The density of states near the Fermi level and surface energy of films with (100) faces

Using PBEsol calculations run in the unnamed plane-wave code, the density of states near the Fermi level and surface energy were determined for 9 films with (100) faces. The results are shown below.

| crystal | crystal structure | film | DOS within 0.2 eV of the Fermi level (states/eV per atom) | surface energy (J/m²) |
|---|---|---|---|---|
| Mn2Fe2Co(100) | C2/m | 5.7 Å | 1.372 | 3.334 |
| TiTa2Si2(100) | P4/mbm | 6.6 Å | 1.087 | 3.092 |
| Ni4Mo(100) | I4/m | 8.5 Å | 1.047 | 3.200 |
| AgAu2Pt3(100) | C2 | 7.0 Å | 0.839 | 1.372 |
| Zn3Ru(100) | I4/mmm | 7.4 Å | 0.629 | 1.909 |
| TiSi2(100) | Cmcm | 7.0 Å | 0.590 | 2.226 |
| Nb2Te3(100) | C2/m | 6.2 Å | 0.547 | 0.159 |
| TiZnTe4(100) | P2/m | 17.7 Å | 0.532 | 0.073 |
| CoRuSi2(100) | P2_1 | 13.7 Å | 0.518 | 2.690 |

In these crystals, a higher density of states near the Fermi level generally goes along with a higher surface energy. The trend does not hold for every pair. For AgAu2Pt3(100) the density of states near the Fermi level is 0.839 states/eV per atom, higher than the 0.518 states/eV per atom of CoRuSi2(100), but the surface energy of AgAu2Pt3(100) is 1.372 J/m², which is lower than the 2.690 J/m² found for CoRuSi2(100). The density of states near the Fermi level ranges from 0.518 states/eV per atom for CoRuSi2(100) to 1.372 states/eV per atom for Mn2Fe2Co(100).